Table of mean nearest-neighbour distance, work function and density of states near the Fermi level for films that contain carbon

The table lists mean nearest-neighbour distance, work function and density of states near the Fermi level for 17 films that contain carbon, calculated with PBEsol in VASP.

```json
[
  {"crystal": "Ta2WCN2(10-10)", "crystal structure": "–", "film": "9 Å, C at the surface", "mean nearest-neighbour distance (Å)": 2.018, "work function (eV)": 4.714, "DOS within 0.2 eV of the Fermi level (states/eV per atom)": 0.48},
  {"crystal": "Ta2MoCN2(010)", "crystal structure": "Amm2", "film": "18.2 Å", "mean nearest-neighbour distance (Å)": 2.035, "work function (eV)": 4.444, "DOS within 0.2 eV of the Fermi level (states/eV per atom)": 0.38},
  {"crystal": "LuNi2B2C(100)", "crystal structure": "I4/mmm", "film": "5.1 Å", "mean nearest-neighbour distance (Å)": 1.814, "work function (eV)": 4.324, "DOS within 0.2 eV of the Fermi level (states/eV per atom)": 0.52},
  {"crystal": "TaSiC2(11-20)", "crystal structure": "P3m1", "film": "6.4 Å", "mean nearest-neighbour distance (Å)": 1.890, "work function (eV)": 4.185, "DOS within 0.2 eV of the Fermi level (states/eV per atom)": 0.28},
  {"crystal": "TaMoC2(100)", "crystal structure": "Imm2", "film": "4.4 Å", "mean nearest-neighbour distance (Å)": 2.074, "work function (eV)": 4.149, "DOS within 0.2 eV of the Fermi level (states/eV per atom)": 0.70},
  {"crystal": "TaC(110)", "crystal structure": "zinc blende", "film": "17.0 Å", "mean nearest-neighbour distance (Å)": 2.052, "work function (eV)": 4.148, "DOS within 0.2 eV of the Fermi level (states/eV per atom)": 0.37},
  {"crystal": "VC(001)", "crystal structure": "rock salt", "film": "6.2 Å", "mean nearest-neighbour distance (Å)": 1.997, "work function (eV)": 4.136, "DOS within 0.2 eV of the Fermi level (states/eV per atom)": 0.57},
  {"crystal": "TaNb2C3(10-10)", "crystal structure": "P-3m1", "film": "10.9 Å", "mean nearest-neighbour distance (Å)": 2.116, "work function (eV)": 4.110, "DOS within 0.2 eV of the Fermi level (states/eV per atom)": 0.38},
  {"crystal": "NbSiC2(11-20)", "crystal structure": "R3m", "film": "9.6 Å", "mean nearest-neighbour distance (Å)": 1.907, "work function (eV)": 4.000, "DOS within 0.2 eV of the Fermi level (states/eV per atom)": 0.32},
  {"crystal": "NbC(11-20)", "crystal structure": "P6_3/mmc", "film": "7.8 Å", "mean nearest-neighbour distance (Å)": 2.139, "work function (eV)": 3.786, "DOS within 0.2 eV of the Fermi level (states/eV per atom)": 0.42},
  {"crystal": "ZrTaC2(11-20)", "crystal structure": "R-3m", "film": "6.4 Å", "mean nearest-neighbour distance (Å)": 2.117, "work function (eV)": 3.747, "DOS within 0.2 eV of the Fermi level (states/eV per atom)": 0.44},
  {"crystal": "TiC(10-10)", "crystal structure": "P6_3/mmc", "film": "6.2 Å", "mean nearest-neighbour distance (Å)": 2.019, "work function (eV)": 3.735, "DOS within 0.2 eV of the Fermi level (states/eV per atom)": 0.16},
  {"crystal": "Ta2C(10-10)", "crystal structure": "CdI2 type", "film": "13.4 Å", "mean nearest-neighbour distance (Å)": 2.151, "work function (eV)": 3.710, "DOS within 0.2 eV of the Fermi level (states/eV per atom)": 0.64},
  {"crystal": "HfTiC(010)", "crystal structure": "Cmmm", "film": "15.3 Å", "mean nearest-neighbour distance (Å)": 2.153, "work function (eV)": 3.531, "DOS within 0.2 eV of the Fermi level (states/eV per atom)": 0.64},
  {"crystal": "HfTiSiC(100)", "crystal structure": "Pmn2_1", "film": "7.6 Å", "mean nearest-neighbour distance (Å)": 2.117, "work function (eV)": 3.296, "DOS within 0.2 eV of the Fermi level (states/eV per atom)": 0.44},
  {"crystal": "Hf3C2N(100)", "crystal structure": "C2/m", "film": "13.7 Å", "mean nearest-neighbour distance (Å)": 2.239, "work function (eV)": 3.046, "DOS within 0.2 eV of the Fermi level (states/eV per atom)": 0.23},
  {"crystal": "Y2C(10-11)", "crystal structure": "–", "film": "9 Å, Y at the surface", "mean nearest-neighbour distance (Å)": 2.371, "work function (eV)": 2.749, "DOS within 0.2 eV of the Fermi level (states/eV per atom)": 1.04}
]
```

As the work function rises, the mean nearest-neighbour distance mostly falls. Ta2MoCN2(010) is an exception: its work function is larger than that of NbSiC2(11-20) (4.444 eV against 4.000 eV), yet its mean nearest-neighbour distance is larger (2.035 Å against 1.907 Å).